Calculated minimum direct gaps of crystals that contain cadmium

For 11 crystals that contain cadmium, the minimum direct gaps were calculated with PW91 using GPAW 26.7.0, and the results are collected below. The geometries come from a prior relaxation with PBEsol. Mean atomic masses follow directly from the formulas and are not calculation results.

```
crystal	structure	mean atomic mass (u)	minimum direct gap (eV)
CdTe	zinc blende	120.0	0.7
Cd2TeSe	R3m	107.8	0.2
CdCu2SiSe4	I-4	72.9	0.5
CdS	zinc blende	72.2	1.1
Mg4CdHgAs4	Pm	71.0	0.2
CsCdCl3	R-3m	70.3	3.2
GaIn3Cd2O8	R-3m	54.8	1.1
Y3AlCdS7	P6_3	52.5	2.2
Al2CdS4	I-4	42.1	3.0
Al3InCd2O8	Cm	39.2	1.2
ZnCdSi2O6	R3	33.0	3.2
```

For Mg4CdHgAs4 and CsCdCl3, the mean atomic mass is almost the same, 71.0 u and 70.3 u, whereas the minimum direct gap is clearly different, 0.2 eV and 3.2 eV. A higher mean atomic mass mostly goes with a smaller minimum direct gap, though not in every case. Exceptions exist. One is CsCdCl3, whose mean atomic mass of 70.3 u is higher than the 39.2 u of Al3InCd2O8, while its minimum direct gap of 3.2 eV is larger than the 1.2 eV of Al3InCd2O8. CdTe and Mg4CdHgAs4 likewise deviate from the trend. With 120.0 u, the mean atomic mass of CdTe is higher than the 71.0 u of Mg4CdHgAs4, but the minimum direct gap of CdTe is larger: 0.7 eV against 0.2 eV.